### Density, volume per atom and formation energy of crystals that contain sulfur: calculated values

Below are 10 crystals that contain sulfur. Their density, volume per atom and formation energy were computed at the LDA level with CP2K 2026.2. The mean atomic mass is not a calculated result. It follows directly from the chemical formula.

```
crystal	structure	density (g/cm³)	volume per atom (Å³)	formation energy (eV/atom)	mean atomic mass (u)
AlPS4	P222	2.23	23.152	-0.6705	31
AlPS4	P-42c	2.30	22.380	-0.6966	31
Y2GaInS6	P-6m2	4.07	22.626	-1.3976	55
KLaS2	R-3m	3.68	27.322	-2.0376	61
Zn6TeSeS4	P3m1	4.89	20.560	-0.7654	61
CdS	wurtzite	4.91	24.431	-0.6673	72
Sn4Se3S5	R3m	5.11	23.608	-0.4173	73
BiSbS3	Cm	6.08	23.311	-0.3086	85
InBi2SbTe4S2	Pm	7.04	28.977	-0.2922	123
Pb3SeS2	I4/mmm	8.35	25.341	-0.5737	127
```

Compare any two crystals in the table. In most cases, the one with the higher formation energy also has the higher density. AlPS4 (P222) and Y2GaInS6 run against this tendency. Although AlPS4 (P222) has the higher formation energy (-0.6705 eV/atom, compared with -1.3976 eV/atom for Y2GaInS6), its density of 2.23 g/cm³ is lower than the 4.07 g/cm³ of Y2GaInS6. Likewise, BiSbS3 does not follow the tendency when set beside Pb3SeS2. Its formation energy of -0.3086 eV/atom is higher than the -0.5737 eV/atom of Pb3SeS2. Its density of 6.08 g/cm³ is nevertheless lower than the 8.35 g/cm³ of Pb3SeS2. Of all the crystals, InBi2SbTe4S2 has the highest formation energy, with -0.2922 eV/atom. At the other end stands KLaS2, with -2.0376 eV/atom. Two crystals can match in the formation energy and still differ in the density. For AlPS4 (P222) and CdS the formation energies are -0.6705 eV/atom and -0.6673 eV/atom. The densities are 2.23 g/cm³ and 4.91 g/cm³.

Volumes from LDA tend to be a little smaller than measured ones. As a result, the densities come out slightly high.